**Calculated density, volume per atom and minimum direct gap for crystals of space group P-31m**

Below are the density, volume per atom and minimum direct gap of 9 crystals of space group P-31m, all calculated with r2SCAN in the unnamed code.

| crystal | density (g/cm³) | volume per atom (Å³) | minimum direct gap (eV) |
|---|---|---|---|
| SrBi2O6 | 6.92 | 16.028 | 2.0 |
| Li2SnF6 | 4.28 | 10.626 | 6.4 |
| BaSb2O6 | 5.56 | 15.832 | 3.9 |
| CaSb2O6 | 5.24 | 13.377 | 4.0 |
| ZrGe2O6 | 5.87 | 10.453 | 4.3 |
| PbSb2O6 | 6.85 | 14.719 | 3.0 |
| SrSb2O6 | 5.42 | 14.536 | 4.0 |
| Mg5ZnTe6 | 5.09 | 25.918 | 0.3 |
| SrTa2O6 | 6.98 | 14.418 | 4.9 |

Mg5ZnTe6 has the largest volume per atom in the table, at 25.918 Å³, and ZrGe2O6 the smallest, at 10.453 Å³. Broadly speaking, a crystal with a larger volume per atom has a smaller minimum direct gap, but the pattern is not strict.

Li2SnF6 doesn't follow this. Its volume per atom is larger than that of ZrGe2O6 (10.626 Å³ against 10.453 Å³), yet its minimum direct gap, 6.4 eV, is larger than the 4.3 eV of ZrGe2O6. In the series CaSb2O6 13.377 Å³, SrSb2O6 14.536 Å³, BaSb2O6 15.832 Å³, only one element changes, moving down its group, and the volume per atom goes up every time.